Here I collect 8 crystals of three elements together with their bulk modulus, shear modulus and Poisson's ratio. All values come from my own revPBE+D3(BJ) calculations in CP2K.

| crystal | bulk modulus (GPa) | shear modulus (GPa) | Poisson's ratio |
|---|---|---|---|
| CsPbBr3 (cubic perovskite) | 20.09 | 9.61 | 0.2937 |
| AgIO4 (I-42m) | 35.49 | 7.00 | 0.4075 |
| Cd4Te3Se (P-43m) | 45.28 | 11.47 | 0.3832 |
| AlIn2As3 (P3m1) | 62.47 | 29.88 | 0.2937 |
| ZnSnP2 (I-42d) | 74.92 | 40.54 | 0.2708 |
| AgTeSe2 (I4/mmm) | 76.09 | 29.43 | 0.3287 |
| ZnGeP2 (I-42d) | 87.19 | 52.98 | 0.2474 |
| B3SbAs2 (Imm2) | 126.66 | 118.04 | 0.1445 |

Where the shear modulus is higher, the Poisson's ratio is mostly lower. I would point to AgTeSe2 and CsPbBr3 as a case that goes against this. Although AgTeSe2 has the higher shear modulus (29.43 GPa, compared with 9.61 GPa), its Poisson's ratio (0.3287) is higher than that of CsPbBr3 (0.2937).